## Table of elastic constant C12, elastic constant C44 and elastic constant C13 for crystals that contain iodine

For 6 crystals that contain iodine, the elastic constant C12, elastic constant C44 and elastic constant C13 were calculated with rev-vdW-DF2, using Quantum ESPRESSO 7.5, and the results are collected in the following table.

| crystal | structure | C12 (GPa) | C44 (GPa) | C13 (GPa) |
|---|---|---|---|---|
| PI3 | P6_3 | 4.95 | 6 | 5.0 |
| PbIBr | P3m1 | 9.39 | 6 | 9.4 |
| SnIBr | P3m1 | 10.42 | 7 | 10.6 |
| HgI2 | P4_2/nmc | 5.04 | 7 | 10.9 |
| AuI | P4_2/ncm | 9.16 | 8 | 11.7 |
| La2GeI2 | R-3m | 16.29 | 10 | 12.1 |

A tendency can be seen in the table: a higher elastic constant C13 mostly comes with a higher elastic constant C44.